For each of 8 crystals that contain germanium, the table gives the effective hole mass, effective electron mass and minimum direct gap, computed with TASK using the GPAW code. The structures used here come from an earlier relaxation with PBEsol, a different method from the one used for the values.

| crystal | structure | hole mass (mₑ) | electron mass (mₑ) | minimum direct gap (eV) |
|---|---|---|---|---|
| Si4GePb | Imm2 | 0.14 | 0.3 | 0.43 |
| TiPdGe | half-Heusler | 0.69 | 1.2 | 1.70 |
| TiNiGe | half-Heusler | 0.73 | 0.9 | 1.79 |
| HfGe5N8 | I-4 | 1.20 | 0.3 | 2.51 |
| BaAlGeH | P3m1 | 1.30 | 0.5 | 1.85 |
| BaGeO3 | Amm2 | 1.41 | 0.3 | 2.54 |
| HfGeO4 | Cmmm | 1.73 | 0.4 | 2.97 |
| ZrGeO4 | Cmmm | 1.90 | 0.4 | 2.64 |

The effective hole mass spans the range from 0.14 mₑ for Si4GePb to 1.90 mₑ for ZrGeO4. On the whole, crystals with a larger effective hole mass also have a larger minimum direct gap, though the rule is not strict.

The trend is not without exceptions. The effective hole mass of BaAlGeH is larger than that of HfGe5N8, 1.30 mₑ compared with 1.20 mₑ, but the minimum direct gap of BaAlGeH is smaller: 1.85 eV against 2.51 eV. A mean effective hole mass of 1.68 mₑ for the 3 crystals that contain oxygen compares with 0.81 mₑ for all the others.